# Crystals that contain sulfur: formation energy and Fermi velocity

This page collects calculated formation energy and Fermi velocity for 8 crystals that contain sulfur. The calculations used vdW-DF-cx as implemented in SIESTA. Only the mean atomic mass is not a calculated value. It is derived from the formula.

| crystal | structure | formation energy (eV/atom) | mean Fermi velocity (×10⁵ m/s) | mean atomic mass (u) |
|---|---|---|---|---|
| GaS | NiAs type | −0.5786 | 8.30 | 51 |
| HgSnS2 | P4mm | −0.2666 | 7.18 | 96 |
| GaS | zinc blende | −0.3302 | 3.92 | 51 |
| CdSnS2 | P4mm | −0.4134 | 3.77 | 74 |
| HgPbS2 | Amm2 | −0.5396 | 3.72 | 118 |
| MgCuSeS | P3m1 | −0.6904 | 3.31 | 50 |
| ScInGeS | P3m1 | −0.7521 | 2.81 | 66 |
| ScInSiS | P3m1 | −0.6690 | 2.66 | 55 |

At the two ends of the Fermi velocity range are GaS (NiAs type), with 8.30 ×10⁵ m/s, and ScInSiS, with 2.66 ×10⁵ m/s. The formation energy mostly follows the Fermi velocity. A crystal whose Fermi velocity is higher usually also has a higher formation energy. The tendency does not hold for GaS (NiAs type) and GaS (zinc blende). With a Fermi velocity of 8.30 ×10⁵ m/s against 3.92 ×10⁵ m/s, GaS (NiAs type) still has a formation energy of −0.5786 eV/atom, which is lower than the −0.3302 eV/atom of GaS (zinc blende).

Not every crystal listed here is known to be possible to make, and some exist only as calculations.